Crystals of space group P4/mbm: computed density and formation energy

We calculated the density and formation energy of 18 crystals of space group P4/mbm. The method was r2SCAN, and the program was the unnamed code. The results are in the table.

| crystal | density (g/cm³) | formation energy (eV/atom) |
|---|---|---|
| Hf2TaSi2 | 11.5 | -0.838 |
| Zr2WSi2 | 8.2 | -0.779 |
| Mo3B2 | 9.0 | -0.401 |
| Hf3C2 | 13.7 | -0.400 |
| Hf2In5 | 9.5 | -0.251 |
| Nb3C2 | 8.3 | -0.287 |
| Ti2PdSi2 | 5.8 | -0.816 |
| Th3Ge2 | 10.5 | -0.758 |
| GeSeS | 4.8 | 0.061 |
| Ca3In2 | 3.7 | -0.486 |
| Hf3Ga2 | 11.7 | -0.515 |
| Ti2MoGe2 | 7.2 | -0.600 |
| Ca3Hg2 | 5.7 | -0.513 |
| LiY2Si2 | 3.7 | -0.723 |
| Th3Al2 | 9.0 | -0.264 |
| MoTeO6 | 5.2 | -1.415 |
| MgHfO3 | 6.8 | -3.069 |
| NiPdB | 9.5 | -0.125 |

No clear pattern connected formation energy with density among these crystals. Compare Hf3Ga2 with Ca3Hg2. Their formation energy values were close, -0.515 eV/atom and -0.513 eV/atom. Their density values, 11.7 g/cm³ and 5.7 g/cm³, were clearly apart. The 5 crystals that contain hafnium had a mean density of 10.6 g/cm³. The others averaged 7.0 g/cm³.